### Calculated Poisson's ratio and volume per atom of crystals that contain carbon

Listed below are the Poisson's ratio and volume per atom of 18 crystals that contain carbon. All values are calculated, with PET-OMat-S as the method and UPET 0.3.1 as the program.

\begin{tabular}{lrr}
\hline
crystal & Poisson's ratio & volume per atom (Å³) \\
\hline
Fe3GeC2 (P6\_3/mmc) & 0.4004 & 9.82 \\
HfNbSiC (R3m) & 0.3753 & 14.99 \\
CoCuBC (Amm2) & 0.3670 & 8.32 \\
TaNb5CN2 (Cm) & 0.3166 & 13.91 \\
Ti2Mo2C3 (R3m) & 0.3135 & 11.43 \\
YIrC2 (Amm2) & 0.3093 & 13.61 \\
TiNb2CN2 (P-3m1) & 0.2817 & 10.73 \\
Ti8CN7 (Cmmm) & 0.2507 & 9.69 \\
Ta2SeC (Imm2) & 0.2465 & 14.65 \\
Ti2NbSiC2 (P-6m2) & 0.2334 & 12.46 \\
HfTiNb2C4 (R3m) & 0.2322 & 11.39 \\
Si5Ge3SnC3 (Cm) & 0.2310 & 16.39 \\
Ti4CN3 (Pm-3m) & 0.2299 & 9.75 \\
ZrHfCN (P4/mmm) & 0.2165 & 12.34 \\
Zr2Hf3C4N (Cm) & 0.2057 & 12.58 \\
Si7PbC8 (P3m1) & 0.1836 & 11.37 \\
Si6SnC7 (I-4m2) & 0.1744 & 11.21 \\
SiC (P6\_3mc) & 0.1627 & 10.49 \\
\hline
\end{tabular}

The data do not show any evident connection between the Poisson's ratio and the volume per atom.